The effective electron mass and effective hole mass reported here for 6 crystals that contain tellurium are calculated values. They were obtained with VASP 6.6.1, using r2SCAN+D3(BJ). Structural relaxation was carried out with r2SCAN before the calculations reported here. Unlike the other columns, the mean atomic mass is not obtained from the calculations but from the formula of each crystal.

\begin{tabular}{lrrr}
\hline
crystal & mean atomic mass (u) & electron mass (mₑ) & hole mass (mₑ) \\
\hline
Cd4TeSe2S (Pmm2) & 96 & 0.099 & 0.3 \\
Cd5Te2SeS2 (R3m) & 96 & 0.099 & 0.2 \\
Cu2HgSiTe4 (Ama2) & 108 & 0.065 & 0.1 \\
Cu2HgSiTe4 (Aem2) & 108 & 0.062 & 0.1 \\
Zn5PbTe6 (P3m1) & 108 & 0.675 & 0.4 \\
Cd5Te4Se (I-4) & 115 & 0.089 & 0.2 \\
\hline
\end{tabular}

Of the crystals listed, Zn5PbTe6 has the largest effective electron mass (0.675 mₑ) and Cu2HgSiTe4 (Aem2) the smallest effective electron mass (0.062 mₑ). Where the effective electron mass is larger, the effective hole mass is mostly larger too.